The table below lists the net spin moment per atom and work function of 8 films with (001) faces, all calculated with LDA in SIESTA 5.4.2. Keep in mind that a different method, PBEsol, was used to relax the crystal structures before these calculations were done.

| crystal | crystal structure | film | net moment per atom (μB) | work function (eV) |
|---|---|---|---|---|
| Sr2VO4(001) | – | 13 Å, Sr at the surface | 0.11 | 1.6 |
| SrVPbO4(001) | – | 13 Å, Pb at the surface | 0.11 | 2.9 |
| SrNiO2(001) | Cmcm | 3.7 Å | 0.25 | 3.2 |
| KFeCl3(001) | Pnma | 14.2 Å | 0.80 | 4.2 |
| MnSi(001) | P2_13 | 8.9 Å | 0.73 | 4.4 |
| MnFe2(001) | Fmmm | 6.0 Å | 1.65 | 5.0 |
| Co5Ni(001) | P2/m | 12.0 Å | 1.43 | 5.2 |
| NiPd(001) | C2/m | 4.3 Å | 0.54 | 5.4 |

The work function ranges from 1.6 eV for Sr2VO4(001) up to 5.4 eV for NiPd(001). The work function follows the net spin moment per atom fairly well here. In most pairs of crystals, the one with the larger net spin moment per atom also has the larger work function.

One exception is worth pointing out: KFeCl3(001) has a larger net spin moment per atom than NiPd(001) (0.80 μB against 0.54 μB), but its work function is smaller, 4.2 eV compared with 5.4 eV. It helps to split the table in two. Of the crystals, 3 contain oxygen, and their mean work function is 2.6 eV, whereas the other crystals have a mean of 4.8 eV.